Minimum direct gap, volume per atom and minimum optical phonon frequency of crystals of space group Pmmm that contain bromine: calculated values

This table collects minimum direct gap, volume per atom and minimum optical phonon frequency for 6 crystals of space group Pmmm that contain bromine, all obtained from PBEsol calculations in VASP.

<table>
<tr><th>crystal</th><th>minimum direct gap (eV)</th><th>volume per atom (Å³)</th><th>min. optical phonon at Γ (cm⁻¹)</th></tr>
<tr><td>NaMgHBr2</td><td>3.824</td><td>20.78</td><td>58</td></tr>
<tr><td>NaCdHBr2</td><td>2.418</td><td>22.06</td><td>50</td></tr>
<tr><td>KMgHBr2</td><td>4.260</td><td>22.77</td><td>69</td></tr>
<tr><td>RbMgHBr2</td><td>4.003</td><td>23.94</td><td>71</td></tr>
<tr><td>CsCdI2Br</td><td>1.358</td><td>37.67</td><td>16</td></tr>
<tr><td>CsPbIBrCl</td><td>1.285</td><td>41.45</td><td>-35</td></tr>
</table>

As a rule, the minimum optical phonon frequency is higher for the crystals whose minimum direct gap is larger. The tendency does not hold for KMgHBr2 and RbMgHBr2. Although KMgHBr2 has the larger minimum direct gap, 4.260 eV against 4.003 eV, its minimum optical phonon frequency of 69 cm⁻¹ is lower than the 71 cm⁻¹ of RbMgHBr2. The series NaMgHBr2 3.824 eV, KMgHBr2 4.260 eV, RbMgHBr2 4.003 eV replaces one element by the next one down its group. The minimum direct gap does not change monotonically. In the table below, negative phonon frequencies denote imaginary modes. An imaginary mode indicates that the structure is not stable in this form.